Crystals of two elements: minimum direct gaps

For 11 crystals of two elements, the table gives the minimum direct gaps that PBEsol+D3(BJ) calculations in Quantum ESPRESSO 7.5 yield. r2SCAN provides the relaxed crystal structures that these calculations start from. The calculations do not produce the mean atomic mass. It follows from the formula.

| crystal | structure | minimum direct gap (eV) | mean atomic mass (u) |
|---|---|---|---|
| SiC | zinc blende | 4.46 | 20 |
| SiC | wurtzite | 3.86 | 20 |
| SiC | P6_3mc | 3.24 | 20 |
| AlP | zinc blende | 3.08 | 29 |
| SiC | R3m | 3.01 | 20 |
| SrO2 | I4/mmm | 2.85 | 40 |
| AlAs | zinc blende | 1.88 | 51 |
| SrS2 | I4/mmm | 1.67 | 51 |
| AlSb | zinc blende | 1.38 | 74 |
| SnS2 | Fd-3m | 1.20 | 61 |
| InBr3 | R-3c | 1.07 | 89 |

As a rule, the mean atomic mass is lower where the minimum direct gap is larger. Compare AlP with SiC (R3m): the minimum direct gap is 3.08 eV for AlP and 3.01 eV for SiC (R3m), while the mean atomic mass is 29 u and 20 u. So the crystal with the larger minimum direct gap here has the higher mean atomic mass. In the series AlP 3.08 eV, AlAs 1.88 eV, AlSb 1.38 eV, only one element changes, moving down its group, and the minimum direct gap decreases at every step.